We calculated the volume per atom, lattice parameter c, formation energy and density of 9 crystals of space group Pmn2_1 that contain germanium with PBE in Quantum ESPRESSO. The table collects the results.

| crystal | volume per atom (Å³) | c (Å) | formation energy (eV/atom) | density (g/cm³) |
|---|---|---|---|---|
| TiNiSiGe | 13.97 | 5.098 | -0.401 | 6.158 |
| CoCuSiGe | 13.31 | 5.827 | -0.125 | 6.963 |
| Ni2SiGe | 12.97 | 5.734 | -0.395 | 6.981 |
| Pd2SiGe | 15.82 | 6.276 | -0.486 | 8.226 |
| SrHfRu2Ge2 | 19.41 | 7.121 | -0.363 | 8.747 |
| CoAuGe2 | 15.97 | 6.135 | 0.028 | 10.427 |
| AuRhGe2 | 17.06 | 6.288 | -0.232 | 10.830 |
| Pt2SiGe | 16.06 | 6.053 | -0.561 | 12.689 |
| AuIrGe2 | 17.28 | 6.234 | -0.092 | 12.839 |

Where the volume per atom is larger, the density is mostly higher as well. Against this tendency, SrHfRu2Ge2 has a larger volume per atom than Pt2SiGe (19.41 Å³ and 16.06 Å³) and still a lower density (8.747 g/cm³ and 12.689 g/cm³). The relation used is density = mean atomic mass / volume per atom, with mass in u, volume in Å³, and a factor of 1.6605 to obtain g/cm³.